Calculated minimum direct gaps for crystals of three elements

Using VASP 6.6.1 at the G0W0@PBE level, we computed the minimum direct gaps of 10 crystals of three elements. The table collects these results. Keep in mind that the geometries come from an r2SCAN relaxation carried out beforehand. No calculation is behind the mean atomic mass. The formula of each crystal determines it.

```
crystal      structure  mean atomic mass (u)  minimum direct gap (eV)
K2SiF6           Fm-3m                    24                   11.964
SiGeO4            P2_1                    27                    7.722
B2AsP            P-4m2                    32                    1.927
SrCaO2          P4/mmm                    40                    5.365
NaMgAs          P4/nmm                    41                    1.865
Cs2ZrCl6         Fm-3m                    63                    6.385
NaBiS2            R-3m                    74                    2.273
Rb2PtC2          P-3m1                    78                    1.561
YPdSb     half-Heusler                   106                    1.323
GaTlTe2         I4/mcm                   132                    1.099
```

Compare the mean atomic mass with the minimum direct gap: where the first is higher, the second is usually smaller. Cs2ZrCl6 and B2AsP go against this. The mean atomic mass is higher for Cs2ZrCl6 (63 u) than for B2AsP (32 u), whereas the minimum direct gap of Cs2ZrCl6, 6.385 eV, is larger than that of B2AsP, 1.927 eV.